This table collects calculated effective hole mass and minimum direct gap for 13 crystals that contain selenium, obtained with r2SCAN in VASP 6.6.1. The crystal structures had been relaxed with r2SCAN+D3(BJ) before these calculations. The column for mean atomic mass follows from the formula of each crystal and does not depend on the calculations.

```
crystal,hole mass (mₑ),minimum direct gap (eV),mean atomic mass (u)
Ga2SeS (Imm2),0.41,1.76,62.6
GaInSeS (R3m),0.33,1.12,73.9
GaSe (P6_3mc),0.31,1.42,74.3
ZrHf2Se2S4 (C2/m),0.72,1.18,81.6
ZrHfSe2S2 (Cm),0.34,0.94,82.0
Ga4Te3Se (P3m1),0.25,0.73,92.6
In6Se5S (Cm),0.24,0.89,93.0
PtSn2Se5S (Cm),0.42,1.31,95.5
InSe (C2/m),0.32,1.62,96.9
MoTeSe (P6_3mc),1.06,1.32,100.8
In2TeSe (P6_3mc),0.18,0.58,109.1
BiSbTe2Se (P2/m),0.13,0.31,133.0
Bi2Sb2Te5Se (R3m),0.17,0.47,137.8
```

Among these crystals, the effective hole mass is largest for MoTeSe (1.06 mₑ) and smallest for BiSbTe2Se (0.13 mₑ). As a tendency, the effective hole mass increases with the minimum direct gap, so crystals with a larger minimum direct gap mostly show a larger effective hole mass. InSe and ZrHf2Se2S4 break the pattern. The minimum direct gap is 1.62 eV for InSe and 1.18 eV for ZrHf2Se2S4, yet the effective hole mass of InSe, 0.32 mₑ, is smaller than the 0.72 mₑ of ZrHf2Se2S4. The tendency also fails for Ga2SeS and MoTeSe. Although Ga2SeS has the larger minimum direct gap, 1.76 eV against 1.32 eV for MoTeSe, its effective hole mass of 0.41 mₑ is smaller than that of MoTeSe, which is 1.06 mₑ. The minimum direct gap is almost equal for PtSn2Se5S and MoTeSe, at 1.31 eV and 1.32 eV, while the effective hole mass differs clearly, at 0.42 mₑ and 1.06 mₑ.